**Crystals of space group R-3m that contain fluorine: band gaps**

Using PBEsol in Quantum ESPRESSO 7.5, we obtained the band gaps of 12 crystals of space group R-3m that contain fluorine. The table shows them. Before these calculations, all structures had been relaxed with PBE. Mean atomic masses are taken from the formula alone.

| crystal | mean atomic mass (u) | band gap (eV) |
|---|---|---|
| NaScF4 | 23.99 | 6.15 |
| Li4PdPtF12 | 30.96 | 1.63 |
| Na4PdPtF12 | 34.52 | 1.53 |
| CaCdF4 | 38.08 | 4.08 |
| K4PdPtF12 | 38.10 | 1.60 |
| Rb4PdPtF12 | 48.41 | 1.63 |
| CsNaF2 | 48.47 | 5.34 |
| BaSrF4 | 50.16 | 6.36 |
| CdSnF4 | 51.19 | 2.07 |
| Cs4PdPtF12 | 58.95 | 1.64 |
| SrPbF4 | 61.80 | 4.54 |
| CdPbF4 | 65.93 | 3.13 |

In this table, band gap and mean atomic mass show no clear relation.